Calculated values of maximum zone-centre phonon frequency without LO shift and lattice parameter b are tabulated for 13 crystals of space group P2_1/c that contain oxygen. The method is SevenNet-0+D3(BJ) and the program SevenNet. Whether each of these crystals can be made is not something such calculations reveal, and some are known only on paper.

| crystal | max. phonon at Γ, no LO shift (cm⁻¹) | b (Å) |
|---|---|---|
| SrLa2ZrO6 | 641.0 | 5.6761 |
| CaLa2ZrO6 | 653.8 | 5.7773 |
| La2ZrPbO6 | 664.5 | 5.4519 |
| Sc2ZnSiO6 | 730.8 | 5.2761 |
| TiSnPb2O6 | 746.2 | 5.6612 |
| ZrTiPb2O6 | 777.4 | 5.7183 |
| ScAl2InO6 | 780.5 | 5.1331 |
| HfTiPb2O6 | 797.1 | 5.6883 |
| LuScAl2O6 | 803.1 | 5.1645 |
| ScAl2BiO6 | 808.9 | 5.2276 |
| YScAl2O6 | 819.7 | 5.1993 |
| LaScAl2O6 | 844.1 | 5.2356 |
| MgNb2O6 | 848.1 | 5.1219 |

On the whole, the lattice parameter b is smaller where the maximum zone-centre phonon frequency without LO shift is higher. HfTiPb2O6 and Sc2ZnSiO6 go against this: HfTiPb2O6 has the higher maximum zone-centre phonon frequency without LO shift (797.1 cm⁻¹ against 730.8 cm⁻¹), yet its lattice parameter b is larger (5.6883 Å against 5.2761 Å). Of all the entries, MgNb2O6 has the highest maximum zone-centre phonon frequency without LO shift, at 848.1 cm⁻¹. The lowest is that of SrLa2ZrO6, at 641.0 cm⁻¹.